**Comparing density of states near the Fermi level and density among crystals that contain antimony**

Below, 8 crystals that contain antimony are compared by their density of states near the Fermi level and density, each calculated with PBE+D4 as implemented in CP2K.

```json
[
  {"crystal": "Al3SbPN (Imm2)", "DOS within 0.2 eV of the Fermi level (states/eV per atom)": 0.207, "density (g/cm³)": 3.709},
  {"crystal": "GaInSbN (Pm)", "DOS within 0.2 eV of the Fermi level (states/eV per atom)": 0.237, "density (g/cm³)": 6.103},
  {"crystal": "Al2BSb2As (P3m1)", "DOS within 0.2 eV of the Fermi level (states/eV per atom)": 0.095, "density (g/cm³)": 4.434},
  {"crystal": "InBSbN (P3m1)", "DOS within 0.2 eV of the Fermi level (states/eV per atom)": 0.134, "density (g/cm³)": 6.221},
  {"crystal": "InBSbAs (Pmm2)", "DOS within 0.2 eV of the Fermi level (states/eV per atom)": 0.468, "density (g/cm³)": 5.816},
  {"crystal": "GaBSbN (P3m1)", "DOS within 0.2 eV of the Fermi level (states/eV per atom)": 0.134, "density (g/cm³)": 5.919},
  {"crystal": "LaSb (rock salt)", "DOS within 0.2 eV of the Fermi level (states/eV per atom)": 0.153, "density (g/cm³)": 6.348},
  {"crystal": "AlIn2Sb2N (P3m1)", "DOS within 0.2 eV of the Fermi level (states/eV per atom)": 0.207, "density (g/cm³)": 5.477}
]
```

The density spans from 3.709 g/cm³ for Al3SbPN up to 6.348 g/cm³ for LaSb. We find no consistent pattern linking the density of states near the Fermi level to the density in this table. The 3 crystals that contain aluminium have a mean density of 4.540 g/cm³, compared with 6.081 g/cm³ for the rest.